Calculated elastic constant C33, elastic constant C13 and formation energy of crystals that contain chlorine

The table lists the elastic constant C33, elastic constant C13 and formation energy of 11 crystals that contain chlorine, calculated with SevenNet-0 in SevenNet.

\begin{tabular}{lrrrr}
\hline
crystal & structure & C33 (GPa) & C13 (GPa) & formation energy (eV/atom) \\
\hline
LuY2ClO4 & P4/mmm & 101 & 18 & -3.2801 \\
DyY2ClO4 & P4/mmm & 98 & 20 & -3.2798 \\
TbY2ClO4 & P4/mmm & 95 & 20 & -3.2770 \\
SmY2ClO4 & P4/mmm & 94 & 21 & -3.2525 \\
NdY2ClO4 & P4/mmm & 92 & 21 & -3.2328 \\
Mg8As4Br3Cl & R-3m & 76 & 21 & -0.9476 \\
LaSmCl6 & P-6 & 66 & 30 & -2.4430 \\
SrAgSCl & P4/nmm & 58 & 33 & -1.4054 \\
Rb2ClF & P4/mbm & 44 & 4 & -2.2369 \\
Cs2ClF & R-3m & 24 & 12 & -2.3010 \\
CsKNClO8 & I-4m2 & 20 & 8 & -0.5059 \\
\hline
\end{tabular}

Of all entries, the highest formation energy belongs to CsKNClO8 (-0.5059 eV/atom) and the lowest formation energy to LuY2ClO4 (-3.2801 eV/atom). In most pairs of crystals, the one whose elastic constant C33 is higher has the lower formation energy. Take Mg8As4Br3Cl and Cs2ClF. The elastic constant C33 of Mg8As4Br3Cl is higher, 76 GPa against 24 GPa, but its formation energy, -0.9476 eV/atom, is higher than that of Cs2ClF, -2.3010 eV/atom. Of the entries, 5 contain yttrium. Their formation energy averages -3.2644 eV/atom, against -1.6400 eV/atom for the others.